Here we compare density, formation energy and mean nearest-neighbour distance for 16 crystals that contain sulfur. The values come from calculations with PBE, run in VASP 6.6.1. The mean atomic mass is not a calculated result. It follows from the formula.

```
crystal             density (g/cm³)  mean atomic mass (u)  formation energy (eV/atom)  mean nearest-neighbour distance (Å)
Zr3HfS8 (C2/m)                4.797                 59.05                     -1.2638                               2.6104
TaNbS5 (Pmn2_1)               3.193                 62.02                     -0.7027                               2.2664
Nb2SbPS2 (Cm)                 5.732                 67.11                     -0.6700                               2.5119
Cd7SeS6 (R3m)                 4.718                 75.59                     -0.6288                               2.5748
Ga2TeS2 (I4_1md)              4.071                 66.23                     -0.5663                               2.3773
Zn2Cd3Te2Se2S (Cm)            5.300                 91.32                     -0.5535                               2.5681
PbS (rock salt)               7.317                119.63                     -0.5447                               3.0056
CdS (P3_121)                  5.166                 72.23                     -0.5201                               2.5894
CuInS2 (I-42d)                4.607                 60.62                     -0.4881                               2.3778
ZnCo4NiS8 (F-43m)             4.794                 44.02                     -0.4648                               2.2418
Zn4Hg4Te4SeS3 (Pm)            6.360                109.34                     -0.3094                               2.5802
GeSeS (I2_12_12_1)            3.694                 61.22                     -0.2809                               2.3049
TlSbS3 (Pnma)                 5.427                 84.46                     -0.1252                               2.6279
AgReS4 (Fd-3m)                4.383                 70.39                      0.0126                               2.2184
Hg4Te2SeS (P2/m)              9.319                146.07                      0.0153                               2.9144
K2Pb2CS (P3m1)                5.010                 89.44                      0.2375                               2.7760
```

At the top of the range is PbS, with the largest mean nearest-neighbour distance: 3.0056 Å. At the bottom is AgReS4, with 2.2184 Å. In most cases, the mean nearest-neighbour distance is larger when the density is higher. This is a tendency, not a law. One exception is Nb2SbPS2 compared with Zr3HfS8. The density of Nb2SbPS2 is higher (5.732 g/cm³ against 4.797 g/cm³). Its mean nearest-neighbour distance, 2.5119 Å, is still smaller than the 2.6104 Å of Zr3HfS8.

Usually, PBE gives slightly larger volumes than measured. As a result, densities are slightly too low.